Computed net spin moment per atom and density of states near the Fermi level across films that contain cobalt

This table covers 7 films that contain cobalt. Their net spin moment per atom and density of states near the Fermi level come from r2SCAN calculations run in GPAW. Structures come from a prior relaxation with PBEsol.

<table>
<tr><th>crystal</th><th>film</th><th>net moment per atom (μB)</th><th>DOS within 0.2 eV of the Fermi level (states/eV per atom)</th></tr>
<tr><td>Co5Mo4Si6(110)</td><td>9 Å, Mo at the surface</td><td>0.2</td><td>0.69</td></tr>
<tr><td>Ti2Co(001)</td><td>10 Å, Ti at the surface</td><td>0.5</td><td>1.23</td></tr>
<tr><td>TiNbCo(001)</td><td>10 Å, Nb at the surface</td><td>0.8</td><td>1.08</td></tr>
<tr><td>CoCu(0001)</td><td>8 Å, Cu at the surface</td><td>0.8</td><td>0.48</td></tr>
<tr><td>TiVCo(001)</td><td>10 Å, V at the surface</td><td>1.0</td><td>1.04</td></tr>
<tr><td>CoPd(0001)</td><td>8 Å, Pd at the surface</td><td>1.1</td><td>0.82</td></tr>
<tr><td>Fe3Co2(0001)</td><td>10 Å, Co at the surface</td><td>2.3</td><td>1.06</td></tr>
</table>

In this table, the net spin moment per atom and the density of states near the Fermi level show no clear relation. At 2.3 μB, the net spin moment per atom of Fe3Co2(0001) is the largest in the set, and at 0.2 μB, that of Co5Mo4Si6(110) is the smallest.